### Results for indium vacancies: outward shift of the neighbours and defect formation energy

Calculations with LDA in CP2K gave the outward shift of the neighbours and defect formation energy of the 8 indium vacancies listed here.

\begin{tabular}{lrrrr}
\hline
crystal & crystal structure & defect & mean outward shift of neighbours (Å) & defect formation energy (eV) \\
\hline
GaInSe2 & P-6m2 & In vacancy, cell of 31 atoms & -0.8 & 2.6 \\
InSe & P6\_3/mmc & In vacancy, cell of 31 atoms & -0.7 & 1.5 \\
In2SbP & P3m1 & In vacancy (next to 1 P and 3 Sb), cell of 35 atoms & -0.5 & 1.7 \\
GaIn2Sb3 & P3m1 & In vacancy (site 1 of 2), cell of 23 atoms & -0.4 & 2.2 \\
Ga2InAsP2 & Cm & In vacancy, cell of 35 atoms & -0.3 & 3.9 \\
In6As5P & P3m1 & In vacancy (site 1 of 6), cell of 35 atoms & -0.3 & 3.9 \\
GaIn5P6 & P-4m2 & In vacancy (site 3 of 3), cell of 23 atoms & -0.2 & 4.3 \\
InTe & I4/mcm & In vacancy (10-fold site), cell of 31 atoms & -0.1 & 0.3 \\
\hline
\end{tabular}

The defect formation energy showed no clear dependence on outward shift of the neighbours across the table. Of the entries, 4 contain phosphorus. Their mean defect formation energy was 3.4 eV, compared with 1.7 eV for the others. The In vacancy in GaIn5P6 had the highest defect formation energy in the table (4.3 eV), and the In vacancy in InTe had the lowest defect formation energy (0.3 eV). All defects were treated as neutral. Their energies referred to atoms exchanged with the pure elements.